**A table of lattice parameter c and mean nearest-neighbour distance for crystals of the WC type**

For 9 crystals of the WC type I computed the lattice parameter c and mean nearest-neighbour distance with PW91 in Quantum ESPRESSO. The table gives the results. Unlike the other columns, the mean atomic mass follows directly from the formula.

```
crystal,c (Å),mean atomic mass (u),mean nearest-neighbour distance (Å)
VN,2.645,32.47,2.062
NbN,2.882,53.46,2.236
SiC,2.579,20.05,2.099
TaN,2.898,97.48,2.236
WN,2.909,98.92,2.204
HfN,2.906,96.25,2.305
AuPt,4.848,196.03,2.823
RuOs,4.325,145.65,2.679
TaP,3.333,105.96,2.542
```

Crystals with a larger lattice parameter c mostly have a higher mean atomic mass as well. This does not hold for HfN and TaN. With 2.906 Å against 2.898 Å, HfN has the larger lattice parameter c, yet its mean atomic mass is lower: 96.25 u against 97.48 u.

Of all entries, AuPt shows the largest lattice parameter c, at 4.848 Å, while the smallest lattice parameter c belongs to SiC, at 2.579 Å. Replacing one element by the next in its group, as in VN 2.645 Å, NbN 2.882 Å, TaN 2.898 Å, raises the lattice parameter c at each step. Averaged over the 5 crystals that contain nitrogen, the lattice parameter c is 2.848 Å, against 3.771 Å for the rest.